For 7 crystals that contain hafnium we compute the densities of states near the Fermi level with WC, using FLEUR MaX-R8.1, and collect the results in the table below. The geometries rest on r2SCAN, with which we relax each crystal before the calculations reported here. The column of mean atomic masses follows from the formulas and owes nothing to the calculations.

| crystal | structure | mean atomic mass (u) | DOS within 0.2 eV of the Fermi level (states/eV per atom) |
|---|---|---|---|
| HfNbW2Mo2 | Imm2 | 138.50 | 0.570 |
| Hf3Ge2 | P4/mbm | 136.15 | 0.697 |
| Hf4CN | Cmmm | 123.33 | 0.485 |
| Hf4CN2 | I4/mmm | 107.71 | 0.471 |
| HfTa2W2C5 | C2/m | 96.81 | 0.327 |
| Hf3TiCN3 | P4mm | 79.67 | 0.319 |
| ZrHfNb2N4 | Pmm2 | 63.94 | 0.436 |

For the density of states near the Fermi level, Hf3Ge2 marks the upper end of the table at 0.697 states/eV per atom, and Hf3TiCN3 marks the lower end at 0.319 states/eV per atom. As a rule, though not without exception, the crystals with the higher mean atomic mass also show the higher density of states near the Fermi level. Compare HfNbW2Mo2 with Hf3Ge2. The mean atomic mass of HfNbW2Mo2 is higher (138.50 u against 136.15 u), while its density of states near the Fermi level is lower (0.570 states/eV per atom against 0.697 states/eV per atom). The mean density of states near the Fermi level is 0.400 states/eV per atom among the 4 crystals that contain carbon and 0.568 states/eV per atom among the others.